Crystals of space group P-62m, Poisson's ratio and volume per atom

Values for Poisson's ratio and volume per atom of 11 crystals of space group P-62m come from PET-OMat-S calculations run in UPET.

```
crystal,Poisson's ratio,volume per atom (Å³)
Ni6Si2C,0.329,10.2
FeCoP,0.291,10.9
NbCoB,0.268,11.1
VNiSi,0.278,12.3
NbRuB,0.308,12.4
CoWGe,0.318,13.5
Ti3V3Si2Ge,0.305,14.8
Ti3Ta3SiGe2,0.276,16.2
HfZnGa,0.288,17.2
Sc3Al3Ga2Ni,0.204,17.3
TiCrSb,0.359,17.6
```

The volume per atom ranges from 10.2 Å³ for Ni6Si2C to 17.6 Å³ for TiCrSb. Sorting by the volume per atom does not sort the Poisson's ratio in any clear way. For the 3 entries that contain titanium, the volume per atom averages 16.2 Å³. The remaining ones average 13.1 Å³.

Not all of these crystals are known to be makeable, and some exist only as calculations. These results don't settle that.